Calculations with PBE in GPAW have now been completed for 9 films that contain indium, and the table presents the resulting work function and mean nearest-neighbour distance.

| crystal | crystal structure | film | work function (eV) | mean nearest-neighbour distance (Å) |
|---|---|---|---|---|
| InP(001) | rock salt | 5.5 Å | 5.0 | 2.6822 |
| InBi(100) | P4/nmm | 5.0 Å | 4.0 | 3.2233 |
| MgIn2(001) | – | 12 Å, Mg at the surface | 3.3 | 3.1000 |
| Lu2Al2InAs(010) | Amm2 | 8.4 Å | 3.8 | 2.7668 |
| MnInNi2(110) | Heusler | 4.3 Å | 4.3 | 2.5079 |
| Li3GaIn(11-20) | R3m | 11.5 Å | 3.9 | 2.7496 |
| BaAl2In2(100) | – | 9 Å, In at the surface | 3.7 | 2.9183 |
| InSiSn2(100) | – | 11 Å, In at the surface | 3.9 | 2.8417 |
| InSb2P3(11-20) | P-6m2 | 7.0 Å | 4.5 | 2.5171 |

A larger mean nearest-neighbour distance is, for the most part, accompanied by a smaller work function. The comparison of InBi(100) with Lu2Al2InAs(010) runs against this tendency. Although the mean nearest-neighbour distance of InBi(100) is larger, at 3.2233 Å compared with 2.7668 Å, its work function of 4.0 eV is larger than the 3.8 eV of Lu2Al2InAs(010). At the upper end of the range, InP(001) reaches a work function of 5.0 eV. At the lower end stands MgIn2(001), with 3.3 eV.